This table gathers calculated volume per atom and net spin moment per atom for 10 crystals that contain palladium. The calculations were done in Quantum ESPRESSO 7.5 with PBEsol. Note for the mean atomic mass: it comes from the formula alone, not from the calculations.

```
crystal      structure  mean atomic mass (u)  volume per atom (Å³)  net moment per atom (μB)
Co3CuPd4O8        R-3m                    50                 10.31                     0.097
Mn3PdN           Pm-3m                    57                 11.46                     1.748
FeCo3Ni3Pd2       P31m                    69                 11.61                     1.180
MnFe3NiPd           Pm                    65                 11.62                     1.593
ZnCo3PdPt3        P4mm                   117                 13.11                     0.867
Co3Ni3Pd            R3                    66                 11.06                     1.068
LaNi2Pd3          Cmmm                    96                 16.34                     0.191
MnNi9PdPt         P4mm                    74                 11.35                     0.821
Ni3Pd             R-3m                    71                 11.65                     0.598
FePd           WC type                    81                 13.28                     1.588
```

Crystals with a larger volume per atom mostly have a higher mean atomic mass as well. MnFe3NiPd and MnNi9PdPt go against this. Although MnFe3NiPd has the larger volume per atom of the two, 11.62 Å³ against 11.35 Å³, its mean atomic mass is lower, 65 u against 74 u.